Computed longitudinal speed of sound, bulk modulus and transverse speed of sound for crystals that contain lead

Using PBEsol in the unnamed code, we calculated the longitudinal speed of sound, bulk modulus and transverse speed of sound of 8 crystals that contain lead, and the results are listed below.

| crystal | longitudinal speed of sound (km/s) | bulk modulus (GPa) | transverse speed of sound (km/s) |
|---|---|---|---|
| Pb2TeO5 (C2/m) | 2.700 | 37 | 1.3 |
| SiGe2Pb3 (P3m1) | 3.183 | 43 | 1.7 |
| Li2PbF6 (P321) | 3.405 | 38 | 1.8 |
| PbSe (rock salt) | 3.355 | 54 | 1.9 |
| Pb2SeS (P4/nmm) | 3.484 | 56 | 2.0 |
| Pb2SeS (P4/mmm) | 3.498 | 57 | 2.0 |
| PbS (rock salt) | 3.671 | 60 | 2.1 |
| Ti2SnPbO6 (I4mm) | 4.359 | 72 | 2.5 |

At the top end of the bulk modulus range sits Ti2SnPbO6 with 72 GPa, and at the bottom end sits Pb2TeO5 with 37 GPa. Crystals with a higher bulk modulus tend to have a higher transverse speed of sound as well, though there are exceptions. Exceptions exist. For SiGe2Pb3, the bulk modulus is 43 GPa and the transverse speed of sound 1.7 km/s, for Li2PbF6 they are 38 GPa and 1.8 km/s, so the bulk modulus of SiGe2Pb3 is higher while its transverse speed of sound is lower.